## Calculated mean nearest-neighbour distance, surface energy and work function for films with (001) faces

Using SIESTA 5.4.2 and PBE, we determined the mean nearest-neighbour distance, surface energy and work function of 10 films with (001) faces. The table summarizes these results.

```
crystal	crystal structure	film	mean nearest-neighbour distance (Å)	surface energy (J/m²)	work function (eV)
PdF2(001)	rutile	5.2 Å	2.00	0.576	5.650
BaSi(001)	Cmcm	8.3 Å	2.90	0.608	2.068
Sr2AuC(001)	Cmcm	5.0 Å	2.78	0.630	2.368
CrF2(001)	P2_1/c	11.8 Å	1.98	0.892	4.541
Al(001)	fcc	22.2 Å	2.86	1.025	4.078
Al2CuAg2(001)	C2/m	13.9 Å	2.73	1.087	3.836
Ni2SiGe(001)	P2_1/m	17.3 Å	2.33	1.445	4.284
CoNiSi4(001)	C2/m	12.9 Å	2.31	1.777	4.814
Ni2Cu3(001)	C2/m	12.0 Å	2.46	2.713	4.005
VNi2(001)	Immm	7.5 Å	2.49	2.944	4.514
```

A larger work function was, as a rule, accompanied by a smaller mean nearest-neighbour distance. The comparison of Al(001) with Al2CuAg2(001) ran counter to this: a work function of 4.078 eV against 3.836 eV came with a mean nearest-neighbour distance of 2.86 Å against 2.73 Å, so the mean nearest-neighbour distance of Al(001) was larger. A close match in work function between CrF2(001) (4.541 eV) and VNi2(001) (4.514 eV) was not reflected in the mean nearest-neighbour distance, which was 1.98 Å and 2.49 Å, respectively.